Table of degree of spin polarisation near the Fermi level, Fermi velocity and net spin moment per atom for crystals of two elements

Calculations with PBE, carried out in VASP, gave the degree of spin polarisation near the Fermi level, Fermi velocity and net spin moment per atom of 10 crystals of two elements shown in the table. The mean atomic mass was not calculated but followed directly from the formula of each crystal.

| crystal | structure | degree of spin polarisation (%) | mean Fermi velocity (×10⁵ m/s) | net moment per atom (μB) | mean atomic mass (u) |
|---|---|---|---|---|---|
| GdZn3 | Pmmm | 14.1 | 4.2 | 1.946 | 88.35 |
| CoRu3 | P-6m2 | 15.1 | 4.6 | 0.320 | 90.54 |
| NbCo | CsCl type | 23.4 | 3.9 | 0.881 | 75.92 |
| CrCo3 | R-3m | 27.7 | 2.6 | 0.928 | 57.20 |
| MnCu | R-3m | 31.4 | 3.2 | 1.374 | 59.24 |
| FeAg3 | Fm-3m | 63.2 | 3.9 | 0.749 | 94.86 |
| FeCo | Cmme | 65.0 | 2.8 | 2.148 | 57.39 |
| FePd | WC type | 71.4 | 3.2 | 1.608 | 81.13 |
| FeNi3 | C2/m | 73.5 | 2.5 | 1.142 | 57.98 |
| Co3Cu | I4/mmm | 75.2 | 2.5 | 1.269 | 60.09 |

The Fermi velocity tended to be lower where the degree of spin polarisation near the Fermi level was higher, with some exceptions. For FePd and CrCo3, the relation was reversed: FePd had the higher degree of spin polarisation near the Fermi level (71.4 %, compared with 27.7 %), yet its Fermi velocity (3.2 ×10⁵ m/s) was higher than that of CrCo3 (2.6 ×10⁵ m/s).